In this round I calculated band gap and ionisation energy for 13 sheets that contain bismuth using VASP with HSE06, and I list the values here. I did not relax the structures in this step. They come from an earlier relaxation with PBE+D3(BJ).

```
crystal                      form  band gap (eV)  ionisation energy (eV)
Bi4BrCl3O4               2 layers           3.47                     8.1
Bi4Te5Se             single layer           1.39                     5.7
Bi3SbTe6             single layer           1.35                     5.6
BiSb3Te2Se4          single layer           1.32                     5.8
Bi2Te2Se     parallel, Te over Te           1.10                     5.5
BiSb3Te4Se2          single layer           1.07                     5.3
Bi2Se3       parallel, Se over Bi           1.06                     6.0
Bi2Te3       parallel, Te over Bi           1.04                     5.3
BiSb3Te5Se           single layer           1.04                     5.2
MnBi2Te4                 2 layers           0.98                     4.8
Bi3SbTe3Se3          single layer           0.92                     5.6
Bi2TeSe2                 2 layers           0.86                     5.5
BiSb3Te6                 2 layers           0.66                     4.9
```

As far as I can see, the ionisation energy tends to follow the band gap: where the band gap is larger, the ionisation energy is usually higher too. I note an exception in BiSb3Te4Se2 compared with Bi3SbTe3Se3: its band gap is larger (1.07 eV versus 0.92 eV), while its ionisation energy is lower (5.3 eV versus 5.6 eV). The ionisation energy ranges from 4.8 eV for MnBi2Te4 to 8.1 eV for Bi4BrCl3O4.